Estimated Vickers hardness, Debye temperature and formation energy of crystals that contain silicon: calculated values

We calculated the estimated Vickers hardness, Debye temperature and formation energy of 14 crystals that contain silicon with PET-OMat-S, using UPET 0.3.1, and collected the results in the table below.

```
crystal	structure	estimated Vickers hardness (GPa)	elastic Debye temperature (K)	formation energy (eV/atom)
Si2GeSn5	Cm	4.2	250.99	0.111
Si3Sn5	P-43m	4.6	270.91	0.145
Si4GeSn3	P2	5.2	315.71	0.143
Si5Sn3	Cmm2	5.4	335.38	0.159
Si5Ge6Sn	Pm	7.0	384.48	0.054
Si9GeSn2	Cm	7.0	428.85	0.100
Si4GeSn	P-1	7.1	416.35	0.062
Si5Sn	P3m1	7.2	451.23	0.109
SiGe	P2_1	7.2	407.02	0.017
SiGe	wurtzite	7.8	433.78	0.032
SiGe	Pmma	7.9	434.91	0.019
Si3Sn3N8	Pm	8.6	479.17	-0.333
Si7C	Amm2	9.7	646.45	0.195
Si3Ge2SnN8	C2	15.8	688.39	-0.451
```

Of the crystals listed, Si3Ge2SnN8 had the highest Debye temperature (688.39 K) and Si2GeSn5 the lowest (250.99 K). A higher estimated Vickers hardness was, as a rule, accompanied by a higher Debye temperature. One deviation concerned SiGe (P2_1) and Si9GeSn2. Although SiGe (P2_1) had the higher estimated Vickers hardness, with 7.2 GPa against 7.0 GPa, its Debye temperature (407.02 K) was lower than that of Si9GeSn2 (428.85 K).